# Calculated density and elastic constant C33 of crystals of four elements

UPET calculations with PET-OMAD-S gave the density and elastic constant C33 of the 9 crystals of four elements in the table.

| crystal | structure | density (g/cm³) | C33 (GPa) |
|---|---|---|---|
| CdRuBiP | R3m | 8.9 | 85 |
| HfTi2NbN4 | P-6m2 | 8.7 | 497 |
| Li2AgAuSn2 | P-6m2 | 8.1 | 105 |
| GaAgTeSe | P3m1 | 7.2 | 104 |
| In5AsP2N2 | I-4m2 | 5.7 | 107 |
| GaIn2SbAs2 | I-4m2 | 5.6 | 71 |
| KLiCu2Te2 | P-3m1 | 5.3 | 48 |
| AlBSbN | R3m | 5.0 | 259 |
| NaCa6LiN2 | P-6m2 | 1.8 | 100 |

The density ranges from 1.8 g/cm³ for NaCa6LiN2 to 8.9 g/cm³ for CdRuBiP. The table shows no clear relation between elastic constant C33 and density.

Calculations of this kind do not show whether all of these crystals can be made. Some exist only on paper.